## Exercise: Debye temperature, longitudinal speed of sound and volume per atom for a set of crystals of three elements

Consider the following 18 crystals of three elements. Their Debye temperature, longitudinal speed of sound and volume per atom were calculated using MACE 0.3.16 at the MACE-MPA-0 level, and the results are given in the table.

| crystal | elastic Debye temperature (K) | longitudinal speed of sound (km/s) | volume per atom (Å³) |
|---|---|---|---|
| V2MnCo (P4/mmm) | 427.3 | 6.15 | 11.982 |
| GdAlHg (P6_3/mmc) | 249.2 | 3.61 | 23.080 |
| CoMoSi4 (P4/mmm) | 592.1 | 7.93 | 12.542 |
| PdPt3Si4 (I4mm) | 334.3 | 4.86 | 14.340 |
| Mg3Te2S (I-4m2) | 227.5 | 4.35 | 30.462 |
| SiSn2Pb7 (R3m) | 98.5 | 2.32 | 38.392 |
| Pt2SiGe (Pmc2_1) | 269.8 | 4.30 | 15.963 |
| SrPd3Pt2 (Cmmm) | 258.6 | 3.98 | 19.148 |
| Na3IO (Pm-3m) | 335.7 | 4.61 | 21.520 |
| CoRuH3 (Cmcm) | 396.0 | 5.30 | 6.836 |
| Pd4Te7Se (R3) | 193.2 | 3.32 | 24.470 |
| Cu3AsSe4 (P-43m) | 182.4 | 3.59 | 22.323 |
| TiPtSi2 (Pmn2_1) | 235.2 | 4.56 | 14.336 |
| TiAl2Co (P4/mmm) | 573.0 | 7.38 | 13.992 |
| NiRuSi2 (P2_1) | 492.8 | 6.52 | 12.172 |
| NdFe3B4 (Pm) | 527.6 | 6.09 | 10.709 |
| Na2ClF (P4/mmm) | 345.5 | 4.77 | 19.141 |
| Hf2Nb3C5 (R-3m) | 634.1 | 7.54 | 11.802 |

The largest volume per atom in the table belongs to SiSn2Pb7, at 38.392 Å³, and the smallest to CoRuH3, at 6.836 Å³. The volume per atom and the Debye temperature broadly move in opposite directions: the crystals with a larger volume per atom are, for the most part, those with a lower Debye temperature. Compare CoMoSi4 with CoRuH3: CoMoSi4 has the larger volume per atom, 12.542 Å³ as against 6.836 Å³, and yet its Debye temperature (592.1 K) is higher than that of CoRuH3 (396.0 K). If we group together the 4 crystals that contain cobalt, their volumes per atom average 11.338 Å³. The other crystals average 19.847 Å³.